**Crystals of space group Pmn2_1, calculated formation energy and volume per atom**

The following table gives formation energy and volume per atom for 19 crystals of space group Pmn2_1. These are calculated values, obtained with VASP 6.6.1 at the PBE level. PBE typically overestimates volumes slightly, which leaves densities slightly underestimated.

```
crystal     formation energy (eV/atom)  volume per atom (Å³)
Os2B3C                           0.200                  9.13
Co2SeC                           0.151                 12.04
GaNi2Bi                         −0.117                 16.33
CoPdB2                          −0.176                  9.21
IrTeSe                          −0.215                 22.30
K7CrSb4                         −0.274                 39.15
Na7CrP4                         −0.341                 21.72
Mo2AsP                          −0.405                 15.53
MnFeB2                          −0.454                  8.16
HoFe4Si2                        −0.475                 13.45
TiNiSi2                         −0.548                 13.11
NiPtSi2                         −0.575                 13.88
Er2Mn7P4                        −0.715                 13.80
Sr2LiInSb2                      −0.736                 31.01
ZnBi2O6                         −0.831                 14.05
GaAlN2                          −0.933                 11.19
CsTlPb2Br6                      −1.203                 38.72
NbWO4                           −2.186                 11.64
NbMoO4                          −2.214                 11.59
```

For formation energy, the extremes are Os2B3C at 0.200 eV/atom and NbMoO4 at −2.214 eV/atom, the former being the highest and the latter the lowest in the table. No clear trend links volume per atom with formation energy across these crystals.